Using VASP 6.6.1 at the PBE level, we obtain the volume per atom and density for 9 crystals of three elements. The table below summarizes them. The mean atomic mass does not come from the calculations. It follows directly from the formula.

| crystal | structure | mean atomic mass (u) | volume per atom (Å³) | density (g/cm³) |
|---|---|---|---|---|
| NbCu3S4 | P-43m | 51.47 | 21.28 | 4.0 |
| SiGeSn2 | Pmm2 | 84.53 | 28.82 | 4.9 |
| Y6ZnAg | P-6m2 | 88.34 | 27.43 | 5.3 |
| MnZnSe2 | P-3m1 | 69.56 | 19.86 | 5.8 |
| Mo6PbS8 | R-3 | 69.29 | 19.23 | 6.0 |
| TiNi2Cu | Heusler | 57.20 | 12.30 | 7.7 |
| Hf3WSi4 | Pmm2 | 103.96 | 17.18 | 10.0 |
| TaVN2 | P-6 | 64.98 | 10.44 | 10.3 |
| HfCrN2 | Pmm2 | 64.62 | 10.06 | 10.7 |

On the whole, the volume per atom falls as the density rises, although the trend admits exceptions. Compare SiGeSn2 with NbCu3S4. The density of SiGeSn2 is higher (4.9 g/cm³ against 4.0 g/cm³), while its volume per atom is larger (28.82 Å³ against 21.28 Å³).

Density equals mean atomic mass over volume per atom. For SiGeSn2, the volume per atom is larger than for NbCu3S4, but the mean atomic mass, 84.53 u against 51.47 u, is larger still in proportion, and so SiGeSn2 is the denser crystal. For the volume per atom, SiGeSn2 marks the upper end of the table at 28.82 Å³, and HfCrN2 marks the lower end at 10.06 Å³.